### Crystals of 5 elements: band gaps

The following band gaps of 8 crystals of 5 elements come from calculations I ran in GPAW 26.7.0 with PBE. Structural relaxation was done separately, with PBEsol, before these runs. The mean atomic mass column comes from the formula alone, not from the calculations. Band gaps calculated with PBE are usually smaller than measured ones.

\begin{tabular}{lrrr}
\hline
crystal & structure & band gap (eV) & mean atomic mass (u) \\
\hline
LaYCo4Cu4As4 & Pm & 0.000 & 73 \\
AlGa7SbAs5P2 & Pm & 0.328 & 67 \\
Ca12Bi2Sb3PO3 & Fmm2 & 0.908 & 64 \\
K8ZnHgAs2P2 & Pm & 0.914 & 56 \\
Zr2Hf2TeSe3S4 & P1 & 1.344 & 86 \\
ZrHfGeSnO8 & Pmmm & 1.373 & 49 \\
Li4TaNb2BiO12 & C2 & 1.600 & 40 \\
Li4Ti2SiGeO10 & P-4m2 & 3.526 & 21 \\
\hline
\end{tabular}

I see a general tendency for the band gap to decrease as the mean atomic mass increases. The tendency does not hold for Zr2Hf2TeSe3S4 and AlGa7SbAs5P2. Although Zr2Hf2TeSe3S4 has the higher mean atomic mass, 86 u compared with 67 u, its band gap of 1.344 eV is larger than the 0.328 eV of AlGa7SbAs5P2. Mean band gap: 0.414 eV for the 3 crystals that contain arsenic, 1.750 eV for the rest.